## Distance to the site's neighbours, maximum atomic spin moment and gap between filled and empty levels across point defects in crystals that contain tellurium

For 8 point defects in crystals that contain tellurium, the table gives distance to the site's neighbours, maximum atomic spin moment and gap between filled and empty levels. Everything in it was computed with r2SCAN in VASP.

| crystal | crystal structure | defect | mean distance to neighbours (Å) | max. spin moment of an atom (μB) | gap between filled and empty levels (eV) |
|---|---|---|---|---|---|
| BiTeI | – | 25% Si, sheet | 3.109 | 0.22 | 0.72 |
| CrGeTe3 | – | 25% V, sheet | 2.813 | 3.34 | 0.27 |
| NaAlTeS | Pmm2 | Bi-doped, cell of 32 atoms | 2.690 | 0.33 | 0.26 |
| PtTe2 | – | 12.5% P, sheet | 2.397 | 0.19 | 0.02 |
| MgTe | wurtzite | Ge-doped, cell of 36 atoms | 2.736 | 0.56 | 0.00 |
| BeCdTeSe | P3m1 | 11.1% Sb | 2.377 | 0.22 | 0.00 |
| NaLiGeTeO6 | R3 | In-doped, cell of 40 atoms | 2.139 | 0.12 | 0.00 |
| MnBi2Te4 | – | 12.5% Sn, sheet | 3.133 | 4.37 | 0.00 |

- As a rule, a larger maximum atomic spin moment goes along with a larger distance to the site's neighbours in this table, though it doesn't hold for every pair.
- It doesn't hold for Ge-doped MgTe and BiTeI with 25% Si. With 0.56 μB against 0.22 μB, Ge-doped MgTe has the larger maximum atomic spin moment of the two, yet its distance to the site's neighbours (2.736 Å) is smaller than that of BiTeI with 25% Si (3.109 Å).
- The largest maximum atomic spin moment here belongs to MnBi2Te4 with 12.5% Sn, at 4.37 μB. The smallest maximum atomic spin moment belongs to In-doped NaLiGeTeO6, at 0.12 μB.